Results for films that contain oxygen: minimum direct gap, surface energy, electron affinity and ionisation energy

The following table holds minimum direct gap, surface energy, electron affinity and ionisation energy of 10 films that contain oxygen, as computed with PBE in CP2K.

```
crystal         crystal structure   film  minimum direct gap (eV)  surface energy (J/m²)  electron affinity (eV)  ionisation energy (eV)
Mg3SeO2(11-20)              P-3m1  6.6 Å                    0.640                  0.526                    3.77                    4.42
Li6TeO6(10-11)                R-3  5.0 Å                    2.555                  0.527                    2.39                    4.94
Ti2N2O(110)                Cmc2_1  5.2 Å                    2.272                  1.103                    2.62                    4.87
BiAsO4(001)                I4_1/a  8.9 Å                    2.486                  0.462                    5.04                    7.39
Zn3SO2(100)                  Imm2  3.5 Å                    2.565                  0.383                    3.72                    6.25
PbCO3(010)                   Pnma  7.9 Å                    3.475                  0.370                    3.32                    6.79
YTaO4(010)                 P2_1/c  4.9 Å                    4.343                  0.660                    3.28                    7.62
Sr2MgWO6(100)                I4/m  5.6 Å                    2.735                  1.043                    2.19                    4.89
Na2ZnGeO4(010)               C2/m  4.5 Å                    0.775                  0.961                    3.35                    4.08
BaCO3(11-20)                  R3m  5.4 Å                    4.042                  0.455                    1.27                    5.26
```

The ionisation energy spans from 4.08 eV for Na2ZnGeO4(010) to 7.62 eV for YTaO4(010). The ionisation energy and the minimum direct gap tend to rise together here: a higher ionisation energy usually comes with a larger minimum direct gap. Not every pair follows the pattern. For BiAsO4(001) and Sr2MgWO6(100), the ionisation energies are 7.39 eV and 4.89 eV, so BiAsO4(001) has the higher ionisation energy, yet the minimum direct gaps are 2.486 eV and 2.735 eV, and the minimum direct gap of BiAsO4(001) is the smaller one.